We report the mean nearest-neighbour distance and surface energy of 6 films with (001) faces that contain oxygen, calculated at the PET-OMAD-S+D3(BJ) level with UPET 0.3.1.

```
crystal       crystal structure    film  mean nearest-neighbour distance (Å)  surface energy (J/m²)
SrSnO3(001)                Pnma   8.7 Å                                 2.11                   1.63
LaNbO4(001)              I4_1/a   5.7 Å                                 1.94                   0.66
Ta2ZnO6(001)                 C2  11.7 Å                                 1.86                   1.68
ZrGeO4(001)              I4_1/a  10.5 Å                                 1.83                   1.48
TaVO5(001)               P2_1/m  12.4 Å                                 1.80                   0.93
ZrSiO4(001)              I4_1/a  10.6 Å                                 1.73                   1.48
```

The highest surface energy in the table belongs to Ta2ZnO6(001) (1.68 J/m²), and the lowest to LaNbO4(001) (0.66 J/m²). No clear relationship between the surface energy and the mean nearest-neighbour distance emerges from this table.